# Films with (100) faces compared by minimum direct gap and electron affinity

Computed with LAK (VASP 6.6.1): minimum direct gap and electron affinity for 16 films with (100) faces. Relaxation was done separately, with PBEsol.

```
crystal         crystal structure                     film  minimum direct gap (eV)  electron affinity (eV)
Li3ICl2(100)               I4/mmm                   11.6 Å                    3.674                     1.7
Mg2Ge3O8(100)                   –  10 Å, Mg at the surface                    4.266                     1.9
NaNO2(100)                   Imm2                    3.5 Å                    3.483                     2.8
MgPbO2(100)                P4/nmm                    6.0 Å                    1.921                     2.9
Be4CdSe5(100)               I-4m2                    7.4 Å                    2.506                     3.1
MgZnGe3O8(100)                  –  10 Å, Zn at the surface                    3.885                     3.2
BaSeS3(100)                P2_1/m                   16.3 Å                    1.685                     3.4
GaInAs2(100)               Pmn2_1                    4.2 Å                    1.963                     3.5
ZrHfO4(100)                  P2_1                   10.1 Å                    3.912                     3.6
Ag2GeS3(100)               Cmc2_1                    5.8 Å                    2.086                     3.8
AlIn2P3(100)                I-4m2                    8.1 Å                    2.269                     3.9
Mg4ZnO5(100)                    –   9 Å, Mg at the surface                    0.340                     4.2
Al3BiAs2(100)               I-4m2                   10.4 Å                    1.159                     4.2
HfWO4(100)                   P2_1                    9.8 Å                    0.549                     4.2
ZrHfSe4(100)                I-4m2                    5.3 Å                    1.387                     4.8
GaInS2(100)                Pmn2_1                    5.7 Å                    1.131                     4.9
```

GaInS2(100) has the largest electron affinity (4.9 eV), Li3ICl2(100) the smallest (1.7 eV). Where the minimum direct gap is larger, the electron affinity is mostly smaller. ZrHfO4(100) and MgPbO2(100) go against this: ZrHfO4(100) has the larger minimum direct gap (3.912 eV vs 1.921 eV), yet its electron affinity is larger (3.6 eV vs 2.9 eV). The 3 crystals that contain hafnium have a mean electron affinity of 4.2 eV, the others 3.3 eV.